**Table of band gap, refractive index and static permittivity: crystals that contain chlorine**

Below are the band gap, refractive index and static permittivity of 9 crystals that contain chlorine, all calculated in Quantum ESPRESSO at the PBEsol level.

```
crystal,structure,band gap (eV),long-wavelength refractive index,static relative permittivity
Rb3BrCl2,P-3m1,4.43,1.57,5
Cs3BrCl2,Immm,4.49,1.60,6
K4H3Cl,Pm-3m,3.22,1.64,10
Cs2LiAgCl4,P4mm,2.53,1.74,8
K2TiCl6,Fm-3m,2.04,1.89,11
CsCdCl3,cubic perovskite,1.63,1.90,13
LaClO,P4/nmm,3.98,2.11,15
Cs2AgBiCl6,Fm-3m,1.59,2.12,14
Ca6As3BrCl2,P31m,1.72,2.28,10
```

- The largest band gap belongs to Cs3BrCl2 (4.49 eV), the smallest to Cs2AgBiCl6 (1.59 eV).
- In most pairs of crystals, the one with the larger band gap has the lower refractive index.
- Compare LaClO and Cs2LiAgCl4: the band gap is 3.98 eV against 2.53 eV, so larger for LaClO, but the refractive index of LaClO, 2.11, is higher than the 1.74 of Cs2LiAgCl4.
- Averaged over the 3 crystals that contain bromine, the band gap is 3.55 eV, against 2.50 eV for the remainder.

PBEsol usually gives band gaps smaller than those measured. Whether every crystal here can be made is not shown by such calculations, and some exist only on paper.